For 9 point defects in crystals that contain cadmium, the maximum atomic spin moment and maximum gap near the Fermi level below were calculated with r2SCAN in GPAW.

| crystal | crystal structure | defect | max. spin moment of an atom (μB) | max. gap near the Fermi level (eV) |
|---|---|---|---|---|
| Cr2CdSe4 | spinel | 12.5% Ti | 2.96 | 0.4 |
| CdTe | zinc blende | 12.5% Nb | 1.76 | 0.5 |
| Cd2SnO4 | Pbam | Cu-doped, cell of 28 atoms | 0.64 | 0.8 |
| CdS2 | Pa-3 | Br-doped, cell of 24 atoms | 0.40 | 0.8 |
| Sc2CdO4 | spinel | Sc vacancy, cell of 27 atoms | 0.36 | 2.6 |
| CdSe | zinc blende | Cu-doped, cell of 32 atoms | 0.28 | 0.8 |
| MgCdS2 | P3m1 | Mg vacancy, cell of 35 atoms | 0.22 | 2.4 |
| ZnCdSiGeO6 | R3 | Al-doped, cell of 40 atoms | 0.06 | 3.1 |
| K4CdP2 | R-3m | K vacancy (10-fold site), cell of 27 atoms | 0.06 | 1.1 |

Crystals with a larger maximum atomic spin moment mostly have a smaller maximum gap near the Fermi level. The Sc vacancy in Sc2CdO4 runs against this: its maximum atomic spin moment is larger than that of the K vacancy in K4CdP2 (0.36 μB against 0.06 μB), but its maximum gap near the Fermi level is larger (2.6 eV against 1.1 eV).